Table of films that contain boron with computed minimum direct gap and electron affinity

For 13 films that contain boron, we calculated minimum direct gap and electron affinity with LDA as implemented in GPAW, and the results are collected below. For the structures, we relied on a prior relaxation with r2SCAN.

| crystal | crystal structure | film | minimum direct gap (eV) | electron affinity (eV) |
|---|---|---|---|---|
| Zn2AgBO4(100) | I-42m | 9.5 Å | 0.7 | 6.013 |
| BAs(110) | zinc blende | 6.8 Å | 1.5 | 5.090 |
| BP(10-10) | wurtzite | 16.5 Å | 1.3 | 4.708 |
| AlGa2B3N6(010) | Cm | 4.3 Å | 0.6 | 4.636 |
| Ga2BSbAs2(11-20) | P3m1 | 9.7 Å | 0.8 | 4.451 |
| ZrBN2Cl(100) | I-4m2 | 7.8 Å | 2.4 | 4.403 |
| GaBP2(11-20) | R3m | 3.5 Å | 1.5 | 4.365 |
| AlB3P2N2(010) | Cm | 7.6 Å | 1.0 | 4.333 |
| GaBN2(11-20) | P3m1 | 7.2 Å | 2.1 | 3.488 |
| BSbO4(100) | I-4 | 4.8 Å | 3.2 | 3.249 |
| BPS4(100) | I-4 | 10.6 Å | 2.2 | 3.234 |
| TlBS3(010) | P2_1/c | 17.6 Å | 1.9 | 3.129 |
| AlBN2(11-20) | P3m1 | 8.6 Å | 2.8 | 2.660 |

At one end of the minimum direct gap range we find BSbO4(100) with 3.2 eV, and at the other end AlGa2B3N6(010) with 0.6 eV. On the whole, a crystal with a larger minimum direct gap usually has a smaller electron affinity. The tendency does not hold for BAs(110) compared with Ga2BSbAs2(11-20). Although the minimum direct gap of BAs(110) is larger, at 1.5 eV against 0.8 eV, its electron affinity of 5.090 eV is larger than the 4.451 eV of Ga2BSbAs2(11-20).